## Minimum optical phonon frequency and lattice parameter a of crystals of space group P3m1 that contain nitrogen

The table below lists minimum optical phonon frequency and lattice parameter a for 9 crystals of space group P3m1 that contain nitrogen, all calculated with PBEsol in VASP.

| crystal | min. optical phonon at Γ (cm⁻¹) | a (Å) |
|---|---|---|
| Al3AsPN | 74.35 | 3.65 |
| Y2AlInN4 | 66.35 | 3.60 |
| YGa2InN4 | 52.09 | 3.41 |
| Ga3AlN4 | 107.18 | 3.16 |
| Ti3AlN4 | 118.19 | 3.20 |
| GaIn2As2N | 37.20 | 3.93 |
| NbVN2 | 113.87 | 3.07 |
| LuCuBrN | -44.32 | 3.62 |
| AlInB2N4 | 99.29 | 2.94 |

The minimum optical phonon frequency ranges from -44.32 cm⁻¹ for LuCuBrN to 118.19 cm⁻¹ for Ti3AlN4. Crystals with a larger lattice parameter a tend to have a lower minimum optical phonon frequency.

Ti3AlN4 runs against this tendency: its lattice parameter a of 3.20 Å is larger than that of AlInB2N4 (2.94 Å), yet its minimum optical phonon frequency, 118.19 cm⁻¹, is higher than the 99.29 cm⁻¹ of AlInB2N4. Likewise, Al3AsPN has a larger lattice parameter a than YGa2InN4 (3.65 Å compared with 3.41 Å), while its minimum optical phonon frequency is higher, at 74.35 cm⁻¹ against 52.09 cm⁻¹. A mean minimum optical phonon frequency of 93.07 cm⁻¹ holds for the 5 crystals that contain aluminium. For the remaining crystals it is 39.71 cm⁻¹.

Negative entries in this table of phonon frequencies stand for imaginary frequencies, and an imaginary frequency means the structure is not stable as given.